# Table of minimum direct gaps for crystals of three elements

Calculations with PBE in Quantum ESPRESSO provided the minimum direct gaps of the 11 crystals of three elements listed here. The mean atomic mass is not a calculated result but follows directly from the formula.

| crystal | mean atomic mass (u) | minimum direct gap (eV) |
|---|---|---|
| Mg3ZnO4 (I4/mmm) | 25.3 | 3.43 |
| Ta3NbO10 (Pmm2) | 56.8 | 2.51 |
| La2PbS4 (I-42d) | 87.6 | 2.26 |
| HfAu2S3 (Cc) | 111.4 | 2.19 |
| Mg4Se3S (Pm-3m) | 45.8 | 1.88 |
| KSbS2 (C2/c) | 56.2 | 1.71 |
| AlBiO4 (P3_121) | 50.0 | 1.28 |
| CsGeI3 (R3m) | 117.2 | 1.01 |
| MgCd4Te5 (Imm2) | 111.2 | 0.86 |
| GaIn5P6 (P31m) | 69.1 | 0.59 |
| AlBAs2 (P3m1) | 46.9 | 0.28 |

Among these crystals, the minimum direct gap is largest for Mg3ZnO4, at 3.43 eV, and smallest for AlBAs2, at 0.28 eV. A plot of the mean atomic mass against the minimum direct gap would show no clear trend for this set. A mean minimum direct gap of 2.41 eV is found for the 3 crystals that contain oxygen, against 1.35 eV for the remaining ones.